# Elastic constant C44, volume per atom and bulk modulus of crystals of space group Im-3m

For 18 crystals of space group Im-3m, the following table gives the elastic constant C44, volume per atom and bulk modulus as calculated with PET-OMat-S in UPET 0.3.1.

```
crystal    C44 (GPa)  volume per atom (Å³)  bulk modulus (GPa)
AgSe3            9.7                 21.47                  72
NaLi7            9.9                 22.10                  12
Ti5W3           35.1                 16.27                 156
Y3ScHg4         36.1                 24.92                  65
Zn4Ni           44.9                 17.02                  69
Ga4Fe           48.1                 17.31                  88
NiAu4           50.1                 19.45                 111
V3Mo5           52.6                 14.83                 229
Ta3Mo5          61.9                 16.59                 230
Zr4Ni7Ge6       65.7                 14.70                 154
Ga4NiIr3        69.5                 13.98                 194
HfAl3Co4       104.0                 12.70                 166
Fe5W3          107.0                 13.04                 213
Fe4Co3Pd       112.9                 12.23                 170
Al4Ni3Rh       114.4                 12.50                 164
Al4RhRu3       116.9                 13.53                 194
Fe4Co3Ni       117.3                 11.47                 167
Al4RhIr3       121.6                 13.65                 218
```

- The volume per atom ranges from 11.47 Å³ for Fe4Co3Ni up to 24.92 Å³ for Y3ScHg4.
- On the whole, crystals with a larger volume per atom have a lower elastic constant C44, though not every pair follows this.
- NiAu4 goes against this: its volume per atom is larger than that of Ti5W3 (19.45 Å³ against 16.27 Å³), yet its elastic constant C44 is higher (50.1 GPa against 35.1 GPa).
- Comparing Al4RhIr3 with Fe4Co3Pd gives a further exception. Although Al4RhIr3 has the larger volume per atom of the two (13.65 Å³ versus 12.23 Å³), its elastic constant C44 is higher: 121.6 GPa for Al4RhIr3 and 112.9 GPa for Fe4Co3Pd.
- On average, the volume per atom is 12.13 Å³ for the 3 crystals that contain cobalt and 16.76 Å³ for the rest.